Lattice parameter c, maximum zone-centre phonon frequency without LO shift and minimum optical phonon frequency for a set of crystals of space group I-42m that contain oxygen

This entry collects calculated values of the lattice parameter c, maximum zone-centre phonon frequency without LO shift and minimum optical phonon frequency for 7 crystals of space group I-42m that contain oxygen. All calculations were carried out in SevenNet at the SevenNet-l3i5+D3(BJ) level.

| crystal | c (Å) | max. phonon at Γ, no LO shift (cm⁻¹) | min. optical phonon at Γ (cm⁻¹) |
|---|---|---|---|
| Zr3HfO8 | 10.46 | 685.6 | 60.26 |
| NaLaPb2O6 | 8.61 | 585.5 | −162.00 |
| NaLaZr2O6 | 8.39 | 804.2 | −129.63 |
| NaLaHf2O6 | 8.27 | 818.0 | −119.74 |
| LuY2ScO6 | 8.21 | 859.1 | −351.77 |
| LuScIn2O6 | 7.88 | 901.4 | −322.35 |
| NaLaTi2O6 | 7.83 | 813.0 | −75.54 |

At the upper end of the lattice parameter c values stands Zr3HfO8, with 10.46 Å. At the lower end stands NaLaTi2O6, with 7.83 Å. A tendency can be seen for the maximum zone-centre phonon frequency without LO shift to be lower in those crystals whose lattice parameter c is larger. An exception is LuY2ScO6 compared with NaLaTi2O6: its lattice parameter c is larger, 8.21 Å against 7.83 Å, yet its maximum zone-centre phonon frequency without LO shift, 859.1 cm⁻¹, is higher than the 813.0 cm⁻¹ of NaLaTi2O6.

Negative entries in this table of phonon frequencies represent imaginary frequencies. Where such a value appears, the structure is not stable in the form considered.